**Ionisation energy and mean nearest-neighbour distance of films that contain magnesium**

The table below lists the ionisation energy and mean nearest-neighbour distance of 16 films that contain magnesium, calculated with r2SCAN+rVV10 in the unnamed code.

| crystal | crystal structure | film | ionisation energy (eV) | mean nearest-neighbour distance (Å) |
|---|---|---|---|---|
| BaMg2As2(11-20) | P-3m1 | 6.7 Å | 4.0 | 2.756 |
| MgNb2S4(001) | Pnnm | 8.4 Å | 4.4 | 2.427 |
| MgNiO3(0001) | R-3 | 4.5 Å | 4.7 | 1.861 |
| MgO(110) | rock salt | 11.9 Å | 4.9 | 2.044 |
| Mg2ZnO3(010) | Immm | 4.3 Å | 5.2 | 2.098 |
| MgTiO3(0001) | R-3 | 4.6 Å | 5.2 | 1.896 |
| MgVO3(010) | Cmcm | 20.3 Å | 5.2 | 1.817 |
| MgCN2(11-20) | P6_3/mmc | 6.5 Å | 5.6 | 1.438 |
| MgZnO2(11-20) | R3m | 6.5 Å | 5.7 | 1.898 |
| MgZn2Te3(11-20) | P3m1 | 8.9 Å | 5.7 | 2.622 |
| MgZnTe2(110) | I-42d | 15.5 Å | 5.8 | 2.651 |
| MgZn3O4(11-20) | P3m1 | 8.2 Å | 5.9 | 1.915 |
| MgSiO3(110) | Cmcm | 7.7 Å | 6.3 | 1.760 |
| Mg2AlAgS4(100) | I-42m | 11.3 Å | 6.5 | 2.299 |
| MgCdS2(11-20) | P3m1 | 12.2 Å | 6.5 | 2.434 |
| NaMgF3(001) | Pnma | 8.0 Å | 8.4 | 2.002 |

For these crystals, knowing the mean nearest-neighbour distance tells you little about the ionisation energy. NaMgF3(001) has the highest ionisation energy in the table, 8.4 eV, and BaMg2As2(11-20) the lowest, 4.0 eV. Compare MgNb2S4(001) (mean nearest-neighbour distance 2.427 Å, ionisation energy 4.4 eV) with MgCdS2(11-20) (mean nearest-neighbour distance 2.434 Å, ionisation energy 6.5 eV): close in the first, clearly apart in the second.